# A computational survey of lattice parameters a in crystals with the rock-salt structure

For 13 crystals with the rock-salt structure, the lattice parameters a were determined by calculation. The method was PBE+D3(BJ) and the code was VASP. The column for mean atomic mass is taken from the formula and is not a result of the calculations.

```
crystal  a (Å)  mean atomic mass (u)
NiH       3.68                  29.9
SiC       4.02                  20.0
CuO       4.21                  39.8
NiO       4.23                  37.3
WGe       5.11                 128.2
ScAs      5.41                  59.9
YS        5.47                  60.5
TmS       5.49                 100.5
TiSn      5.52                  83.3
InAs      5.68                  94.9
YAs       5.76                  81.9
SnSe      5.96                  98.8
LaAs      6.12                 106.9
```

In broad terms, the lattice parameter a tends to be larger where the mean atomic mass is higher. Comparing WGe with YAs illustrates a departure from the trend. With a mean atomic mass of 128.2 u against 81.9 u, WGe might be expected to follow the pattern, yet its lattice parameter a of 5.11 Å is smaller than the 5.76 Å found for YAs. The lattice parameter a is largest for LaAs, at 6.12 Å, and smallest for NiH, at 3.68 Å.